Elastic constant C33, elastic constant C13 and Debye temperature of crystals of space group R3m

We calculate the elastic constant C33, elastic constant C13 and Debye temperature of 9 crystals of space group R3m with PET-OMAD-S in UPET 0.3.1 and collect the values in the table below. The mean atomic mass does not come from the calculations. It follows from the formula.

```
crystal      C33 (GPa)  C13 (GPa)  elastic Debye temperature (K)  mean atomic mass (u)
TiCdBi2             50      33.77                          101.4                144.56
Mg2Zn2Te3Se         74      28.06                          198.7                 80.14
V2Ru3Ge2           346     146.45                          429.8                 78.62
VWCN               503     213.86                          562.4                 65.20
TaAlSiC            316      96.31                          459.3                 62.01
Al3Ga2As5          130      33.34                          339.8                 59.50
Nb3VC2N2           411     229.35                          622.7                 47.71
YSc3In3N7          338      95.20                          581.9                 47.59
SiSn2C5            350      69.19                          414.5                 40.70
```

In most pairs of crystals, the one with the higher elastic constant C13 also has the higher Debye temperature. V2Ru3Ge2 breaks the pattern relative to YSc3In3N7. Its elastic constant C13 is higher (146.45 GPa against 95.20 GPa), and still its Debye temperature is lower (429.8 K against 581.9 K). The mean Debye temperature is 589.0 K for the 3 crystals that contain nitrogen and 323.9 K for all others.

The calculations do not establish that all of these crystals can be made. Some of them are purely theoretical.